Calculated density and volume per atom of crystals of space group Pmmm

Here we consider 12 crystals of space group Pmmm and report their density and volume per atom, which were calculated at the PBE level with VASP. The column for mean atomic mass is derived from the chemical formula rather than from the calculations.

```
crystal     mean atomic mass (u)  density (g/cm³)  volume per atom (Å³)
NbAlB4                     27.19            5.093                  8.87
SnSiO4                     35.13            5.591                 10.43
ZrTi2VC4                   35.74            5.593                 10.61
ZrHfSiGeO8                 41.54            6.209                 11.11
Li7InO4                    18.95            2.719                 11.57
Y2Sc3AlN6                  35.31            4.771                 12.29
Ba2LaAg3O7                 65.32            6.606                 16.42
Ta2ZnGe                   124.98           12.601                 16.47
ZrTaSi2                    82.09            8.043                 16.95
Ta2ZnSn                   136.50           12.468                 18.18
NiPt3S4                    96.52            8.746                 18.33
Ta2ZnPb                   158.62           13.797                 19.09
```

The largest volume per atom in the table belongs to Ta2ZnPb (19.09 Å³), and the smallest to NbAlB4 (8.87 Å³). Crystals with a larger volume per atom tend to have a higher mean atomic mass as well. Among the departures from this tendency is Li7InO4. Its volume per atom of 11.57 Å³ exceeds the 10.43 Å³ of SnSiO4, whereas its mean atomic mass (18.95 u) is lower than the 35.13 u found for SnSiO4. A consistent rise in volume per atom appears down the group in the series Ta2ZnGe 16.47 Å³, Ta2ZnSn 18.18 Å³, Ta2ZnPb 19.09 Å³.